The following table gives the calculated band gap and mean nearest-neighbour distance of 19 crystals that contain cadmium. The calculations were carried out with PBE in VASP 6.6.1. No calculation enters the mean atomic mass, which is fixed by the formula of each crystal.

<table>
<tr><th>crystal</th><th>mean atomic mass (u)</th><th>band gap (eV)</th><th>mean nearest-neighbour distance (Å)</th></tr>
<tr><td>Mg3Cd3Cu2O8 (Pmm2)</td><td>42</td><td>0.0</td><td>2.0893</td></tr>
<tr><td>Cd2P3Cl (C2/c)</td><td>59</td><td>1.1</td><td>2.4116</td></tr>
<tr><td>Cd3Ag3Sn2 (Pmm2)</td><td>112</td><td>0.0</td><td>2.9775</td></tr>
<tr><td>Zn2CdO3 (Imm2)</td><td>49</td><td>0.1</td><td>2.0362</td></tr>
<tr><td>CdF2 (P4_2/mnm)</td><td>50</td><td>2.9</td><td>2.2607</td></tr>
<tr><td>Cd2Pt10AsP (I4/mmm)</td><td>163</td><td>0.0</td><td>2.5722</td></tr>
<tr><td>CdAs2 (Pna2_1)</td><td>87</td><td>0.8</td><td>2.5182</td></tr>
<tr><td>CdZnS2 (P4/mmm)</td><td>60</td><td>0.0</td><td>2.6636</td></tr>
<tr><td>Zn2Cd3HgSe6 (Cm)</td><td>95</td><td>0.3</td><td>2.5704</td></tr>
<tr><td>Cd7Te2Se2S3 (Imm2)</td><td>93</td><td>0.3</td><td>2.6398</td></tr>
<tr><td>CdPb3Te2S2 (P4/mmm)</td><td>132</td><td>0.0</td><td>3.0825</td></tr>
<tr><td>Cd3Pb3Te4Se2 (P3m1)</td><td>136</td><td>0.6</td><td>2.8771</td></tr>
<tr><td>Mg2Zn5CdS8 (R3m)</td><td>47</td><td>1.7</td><td>2.3839</td></tr>
<tr><td>ZnCdHgS3 (Cm)</td><td>79</td><td>0.6</td><td>2.4337</td></tr>
<tr><td>Cd2Sn2TeSeS2 (Pmm2)</td><td>92</td><td>0.0</td><td>2.8234</td></tr>
<tr><td>CsK3Cd4Sb4 (P2/m)</td><td>99</td><td>0.0</td><td>3.1630</td></tr>
<tr><td>Zn3Cd2O5 (R3m)</td><td>50</td><td>0.0</td><td>2.0330</td></tr>
<tr><td>ZnCdSeS (Pm)</td><td>72</td><td>0.8</td><td>2.4574</td></tr>
<tr><td>Zn5CdSe3S3 (P3m1)</td><td>64</td><td>1.1</td><td>2.4212</td></tr>
</table>

The mean atomic mass tends to be higher where the mean nearest-neighbour distance is larger. An exception is provided by CdZnS2 and CdAs2. The mean nearest-neighbour distance is larger for CdZnS2, at 2.6636 Å compared with 2.5182 Å, yet the mean atomic mass of CdZnS2 is lower, at 60 u compared with 87 u.

The comparison of Cd2Pt10AsP with Zn2Cd3HgSe6 is instructive. With a mean nearest-neighbour distance of 2.5722 Å and 2.5704 Å, respectively, the two are almost alike in this respect, but their mean atomic masses of 163 u and 95 u are clearly distinct. At one end of the range lies CsK3Cd4Sb4, with a mean nearest-neighbour distance of 3.1630 Å, and at the other end lies Zn3Cd2O5, with a mean nearest-neighbour distance of 2.0330 Å.

The band gaps obtained with PBE usually fall below the measured values. Calculations of this kind do not show whether all of these crystals can be made, and some of them exist only on paper.